# Calculated density and mean nearest-neighbour distance for crystals that contain carbon

Below are density and mean nearest-neighbour distance for 13 crystals that contain carbon. All values come from WC calculations run in GPAW.

\begin{tabular}{lrr}
\hline
crystal & density (g/cm³) & mean nearest-neighbour distance (Å) \\
\hline
HfW3C2 (P6\_3/mmc) & 15.78 & 2.28 \\
NbC (WC type) & 7.68 & 2.26 \\
HfTaC (P3m1) & 13.96 & 2.21 \\
SnC (P6\_3mc) & 6.83 & 2.18 \\
TaVC2 (P4/mmm) & 10.53 & 2.16 \\
TaNbC2 (P-6) & 10.34 & 2.15 \\
WMoC (P3m1) & 13.08 & 2.11 \\
Si3C (P3m1) & 2.75 & 2.02 \\
SiGeSn2C4 (P-4m2) & 6.00 & 2.02 \\
ZrSiC2 (R3m) & 4.53 & 1.97 \\
HfSi3C4 (Amm2) & 5.50 & 1.92 \\
GeC (Cm) & 5.69 & 1.85 \\
NaCSN (R3m) & 1.70 & 1.64 \\
\hline
\end{tabular}

The highest density belongs to HfW3C2 with 15.78 g/cm³, the lowest density to NaCSN with 1.70 g/cm³. A higher density tends to come with a larger mean nearest-neighbour distance. Compare WMoC and NbC. With 13.08 g/cm³, the density of WMoC is higher than the 7.68 g/cm³ of NbC, yet its mean nearest-neighbour distance, 2.11 Å, is smaller than 2.26 Å. Averaged over the 3 crystals that contain hafnium, the density is 11.75 g/cm³. For the remaining crystals it is 6.91 g/cm³.